**Crystals of space group I4/mmm: volume per atom and density of states near the Fermi level**

The following table gives calculated values for the volume per atom and density of states near the Fermi level of 9 crystals of space group I4/mmm. All values come from r2SCAN calculations performed in GPAW.

```
crystal,volume per atom (Å³),DOS within 0.2 eV of the Fermi level (states/eV per atom)
Ba2CaN2,26.199,0.78
CsCo2As2,21.572,0.43
YRh2Si2,16.354,0.42
KCo2As2,19.175,0.41
LaNi2P2,15.491,0.39
ScAl2InAs4,20.337,0.33
In2TeO2,17.645,0.18
HfH2,8.663,0.17
Ag2PdH4,10.692,0.03
```

As a rule, those crystals whose density of states near the Fermi level is higher also have a volume per atom that is larger. Not every pair follows the trend. YRh2Si2, whose density of states near the Fermi level is higher than that of ScAl2InAs4 (0.42 states/eV per atom versus 0.33 states/eV per atom), has a volume per atom of 16.354 Å³, which is smaller than the 20.337 Å³ found for ScAl2InAs4. Among the crystals in the table, Ba2CaN2 has the largest volume per atom, at 26.199 Å³, while HfH2 has the smallest, at 8.663 Å³.